Using PBE in VASP, we computed the net spin moment per atom outside the frozen 4f shells, formation energy and volume per atom of 7 crystals that contain lanthanum. The table summarizes these results.

\begin{tabular}{lrrr}
\hline
crystal & net moment per atom, without frozen 4f (μB) & formation energy (eV/atom) & volume per atom (Å³) \\
\hline
La3PrFe5Sb8 (Amm2) & 0.52 & -0.493 & 24.13 \\
La2Dy17Cr4 (I-42m) & 0.28 & 0.249 & 29.63 \\
LaDyNi10 (Immm) & 0.25 & -0.306 & 13.85 \\
LaPr3Co8P8 (P4/mmm) & 0.22 & -0.986 & 15.69 \\
La3Tm12Co2Cu (P-62m) & 0.00 & -0.047 & 28.12 \\
La2SmNi2Sb7 (Cmmm) & 0.00 & -0.578 & 25.56 \\
La5Tm2CdNi2 (P4/mbm) & 0.00 & -0.214 & 29.24 \\
\hline
\end{tabular}

No systematic dependence of the volume per atom on the net spin moment per atom outside the frozen 4f shells appears in these data. For the 3 crystals that contain nickel, the net spin moment per atom outside the frozen 4f shells averages 0.08 μB. For the others, it averages 0.26 μB. Whether every crystal here can be made is not settled by such calculations. Some of them are known only on paper.